This table gives mean nearest-neighbour distance, density and effective electron mass for 9 crystals of space group I4/m that contain oxygen. They were computed in GPAW at the PBEsol level.

```
crystal	mean nearest-neighbour distance (Å)	density (g/cm³)	electron mass (mₑ)
Sr2LaNbO6	2.144	5.59	0.844
Sr2TiSnO6	2.093	5.82	0.633
Sr2ZrSnO6	2.165	5.95	0.514
Sr2TiPbO6	2.100	6.65	0.401
Sr2HfSnO6	2.164	7.05	0.378
Sr2SnPbO6	2.170	7.13	0.272
Ba2ZrPbO6	2.231	7.41	0.374
Sr2HfPbO6	2.180	7.76	0.408
TiSnPb2O6	2.104	8.85	0.328
```

Across the table, the density tends to be lower in crystals whose effective electron mass is larger. Compare Sr2HfPbO6 and Sr2HfSnO6: the effective electron mass is 0.408 mₑ for Sr2HfPbO6 and 0.378 mₑ for Sr2HfSnO6, while the density is 7.76 g/cm³ and 7.05 g/cm³. So the crystal with the larger effective electron mass here has the higher density.